We calculated the band gaps of 10 crystals of two elements with G0W0@PBE. The runs were done in VASP. The table below collects the results. All structures had been relaxed with PBEsol before these calculations. The mean atomic mass is not a computed result. It follows directly from the chemical formula.

| crystal | band gap (eV) | mean atomic mass (u) |
|---|---|---|
| CO2 (C2/c) | 9.90 | 14.7 |
| LiCl (wurtzite) | 8.89 | 21.2 |
| LiBr (rock salt) | 7.37 | 43.4 |
| MgS (wurtzite) | 5.13 | 28.2 |
| Rb2S (antifluorite) | 3.62 | 67.7 |
| CaC2 (P-1) | 3.17 | 21.4 |
| RuAs2 (Pnnm) | 0.81 | 83.6 |
| PdAs2 (C2/c) | 0.70 | 85.4 |
| Si2Sn (P3m1) | 0.55 | 58.3 |
| MnRu (CsCl type) | 0.00 | 78.0 |

Among these crystals, the band gap is largest for CO2 (9.90 eV). It is smallest for MnRu (0.00 eV). A higher mean atomic mass usually goes with a smaller band gap in this set. Compare LiBr with CaC2. The mean atomic mass is higher for LiBr (43.4 u against 21.4 u). The band gap is larger for LiBr (7.37 eV against 3.17 eV).